The mean nearest-neighbour distance and density of 13 crystals that contain tin were calculated with rev-vdW-DF2. The program was CP2K. The results are in the table. Unlike the other values, the mean atomic mass follows directly from the formula.

| crystal | mean nearest-neighbour distance (Å) | density (g/cm³) | mean atomic mass (u) |
|---|---|---|---|
| K2SnAs2S6 (P-3) | 2.496 | 3.133 | 49 |
| Ca2GaSn (Amm2) | 3.018 | 3.875 | 67 |
| Si3Ge5Sn2 (I-4m2) | 2.502 | 4.539 | 68 |
| TiSn2Se3S3 (P3m1) | 2.626 | 4.841 | 69 |
| NbSn2Se3S3 (P3m1) | 2.645 | 5.194 | 74 |
| SnSeS (Cm) | 2.680 | 5.059 | 77 |
| Sn6Te2SeS3 (C2/m) | 2.974 | 5.535 | 95 |
| Nb6InSn (Pm-3) | 2.717 | 8.708 | 99 |
| Sn8Te4SeS3 (R-3m) | 3.046 | 5.715 | 102 |
| Sn2TeSe (P4/mmm) | 3.145 | 5.922 | 111 |
| Zn2SnSb2Te6 (R3m) | 2.906 | 5.738 | 114 |
| Cd4SnTe4Se (R3m) | 3.029 | 6.703 | 116 |
| SnBiSbTe4 (R3m) | 3.139 | 6.573 | 137 |

Sn2TeSe has the largest mean nearest-neighbour distance in the table, 3.145 Å. The smallest mean nearest-neighbour distance belongs to K2SnAs2S6, with 2.496 Å. As a rule, the mean atomic mass is higher in the crystals whose mean nearest-neighbour distance is larger. The rule is not strict. Compare Ca2GaSn and SnSeS. The mean nearest-neighbour distance is larger for Ca2GaSn, 3.018 Å against 2.680 Å. Still, the mean atomic mass of Ca2GaSn is lower, 67 u against 77 u. A similar mean nearest-neighbour distance does not mean a similar mean atomic mass. Ca2GaSn and Cd4SnTe4Se show this. Their mean nearest-neighbour distance values are 3.018 Å and 3.029 Å. Their mean atomic mass values are 67 u and 116 u.